The table lists the Poisson's ratio and lattice parameter a of 8 crystals of space group P-43m that contain nitrogen, calculated with r2SCAN in VASP. Unlike the other columns, the mean atomic mass is fixed by the formula alone.

| crystal | mean atomic mass (u) | Poisson's ratio | a (Å) |
|---|---|---|---|
| In4As3N | 87 | 0.32 | 5.826 |
| In4AsN3 | 72 | 0.33 | 5.281 |
| In4PN3 | 67 | 0.32 | 5.229 |
| Al4P3N | 27 | 0.26 | 5.180 |
| Ga4PN3 | 44 | 0.25 | 4.751 |
| Al4PN3 | 23 | 0.25 | 4.650 |
| B4P3N | 19 | 0.13 | 4.328 |
| B4PN3 | 15 | 0.14 | 3.887 |

As a tendency, crystals whose Poisson's ratio is higher also have a larger lattice parameter a. The tendency does not hold for In4AsN3 and In4As3N: the Poisson's ratio of In4AsN3 is higher (0.33 against 0.32), but its lattice parameter a, 5.281 Å, is smaller than that of In4As3N, 5.826 Å. For the 3 crystals that contain indium, the Poisson's ratio averages 0.32. The remaining crystals average 0.21.